Calculated lattice parameter a and band gap of crystals of space group I4_1/amd that contain indium

We calculated the lattice parameter a and band gap of 7 crystals of space group I4_1/amd that contain indium with r2SCAN, using VASP 6.6.1. The values are collected below.

| crystal | a (Å) | band gap (eV) |
|---|---|---|
| LiInO2 | 4.3332 | 2.56 |
| LuInN2 | 4.7560 | 1.55 |
| LiInS2 | 5.3316 | 1.38 |
| InCuSe2 | 5.4837 | 0.00 |
| LiInSe2 | 5.6083 | 0.75 |
| InAgSe2 | 5.6162 | 0.00 |
| In | 5.9546 | 0.00 |

Of all entries, In reaches the largest lattice parameter a with 5.9546 Å, while LiInO2 stays at 4.3332 Å, the smallest value listed. Sorting by band gap roughly reverses the order by lattice parameter a: a larger band gap mostly goes with a smaller lattice parameter a.

The tendency does not hold for LiInSe2 and InCuSe2. With a band gap of 0.75 eV against 0.00 eV, LiInSe2 still has a lattice parameter a of 5.6083 Å, which is larger than the 5.4837 Å of InCuSe2. Crystals that contain selenium (3 of them) average 5.5694 Å in lattice parameter a, compared with 5.0938 Å for the remaining entries.